Crystals of space group P3m1 that contain chlorine: calculated band gaps

The table lists the band gaps of 10 crystals of space group P3m1 that contain chlorine, as calculated at the r2SCAN+D3(BJ) level with VASP. The geometries used were obtained from a preceding relaxation with PBE+D3(BJ). The mean atomic mass was determined from the formula of each crystal, not from the calculations.

| crystal | mean atomic mass (u) | band gap (eV) |
|---|---|---|
| CuAu2Br2Cl | 108.79 | 0.0 |
| CuBiSbCl | 107.43 | 0.7 |
| Ag4I3Cl | 105.95 | 1.5 |
| CuBiAsCl | 95.72 | 0.8 |
| CuBiPCl | 84.74 | 0.8 |
| Cd2PCl | 72.81 | 0.0 |
| Na2CuBr2Cl | 50.80 | 2.1 |
| MgZnAsCl | 50.01 | 0.2 |
| Li2CuBr2Cl | 45.45 | 2.8 |
| Zn2NCl | 45.05 | 0.3 |

A pair with closely matching mean atomic masses is formed by Li2CuBr2Cl (45.45 u) and Zn2NCl (45.05 u). Their band gaps are nevertheless clearly apart, at 2.8 eV and 0.3 eV. The mean atomic mass and the band gap appear to be unrelated within this set. For the 3 entries that contain bromine, the band gap averages 1.6 eV. The remaining entries average 0.6 eV.